**The band gaps of crystals of three elements**

For 16 crystals of three elements, the following table gives the band gaps as calculated with mBJ in VASP. The calculations start from crystal structures relaxed with PBEsol. The column for mean atomic mass comes from the formula alone and not from the calculations.

| crystal | structure | band gap (eV) | mean atomic mass (u) |
|---|---|---|---|
| LaYO3 | P2_1/m | 5.0 | 55 |
| Cd2SnO4 | Pbam | 2.3 | 58 |
| YAlN2 | Pmmn | 1.9 | 36 |
| Sc2GaN3 | Cmc2_1 | 2.0 | 34 |
| MgGe3O4 | P2_1/m | 1.7 | 38 |
| YNbO4 | C2/c | 4.4 | 41 |
| RbTcO4 | I4_1/a | 4.2 | 41 |
| KClO3 | P2_1/m | 7.3 | 25 |
| Al3As2P | Cc | 2.2 | 44 |
| AlHO2 | Pmn2_1 | 7.9 | 15 |
| GeSn2N4 | P2_1/m | 1.7 | 52 |
| HfZnO3 | R32 | 5.4 | 58 |
| Al2BN3 | Immm | 3.3 | 18 |
| ZrHfO4 | P2_1 | 4.9 | 56 |
| AgSbO3 | R-3 | 1.2 | 56 |
| SiBi12O20 | I23 | 3.4 | 87 |

Across the table, the band gap gives no clear indication of the mean atomic mass. Splitting the table, we find a mean band gap of 4.3 eV for the 11 crystals that contain oxygen and of 2.2 eV for the rest. The band gap ranges from 1.2 eV for AgSbO3 to 7.9 eV for AlHO2.